Density, mean nearest-neighbour distance and band gap for crystals that contain oxygen

Calculated density, mean nearest-neighbour distance and band gap for 9 crystals that contain oxygen are given in the table. The calculations used PBE+D3(BJ) as implemented in CP2K. Note that the mean atomic mass column comes from the chemical formula, not from the calculations.

\begin{tabular}{lrrrrr}
\hline
crystal & structure & mean atomic mass (u) & density (g/cm³) & mean nearest-neighbour distance (Å) & band gap (eV) \\
\hline
Ag2GeO3 & Cmc2\_1 & 56.06 & 6.47 & 1.9418 & 0.00 \\
SrO10 & P4/mcc & 22.51 & 2.86 & 1.3989 & 0.00 \\
SrCuO2 & Cmcm & 45.79 & 5.22 & 2.0551 & 0.00 \\
InAu3O2 & R-3m & 122.95 & 10.46 & 2.1199 & 0.00 \\
GeSnO4 & P-42\_1m & 42.56 & 6.36 & 1.9473 & 0.51 \\
SiGeO4 & I4\_1md & 27.45 & 5.17 & 1.7959 & 2.59 \\
GeO2 & P4\_12\_12 & 34.88 & 4.05 & 1.7723 & 3.13 \\
AlGaO3 & R3c & 28.94 & 5.19 & 1.8908 & 3.65 \\
AlHO2 & Cmc2\_1 & 15.00 & 3.13 & 1.4532 & 5.53 \\
\hline
\end{tabular}

The largest mean nearest-neighbour distance in the table belongs to InAu3O2 (2.1199 Å), and the smallest to SrO10 (1.3989 Å). Crystals with a larger mean nearest-neighbour distance tend to have a higher density as well, although the trend is not strict. One departure from the trend: SrCuO2 has a larger mean nearest-neighbour distance than Ag2GeO3 (2.0551 Å versus 1.9418 Å), while its density is lower (5.22 g/cm³ versus 6.47 g/cm³). With PBE+D3(BJ), calculated band gaps tend to be smaller than the measured values.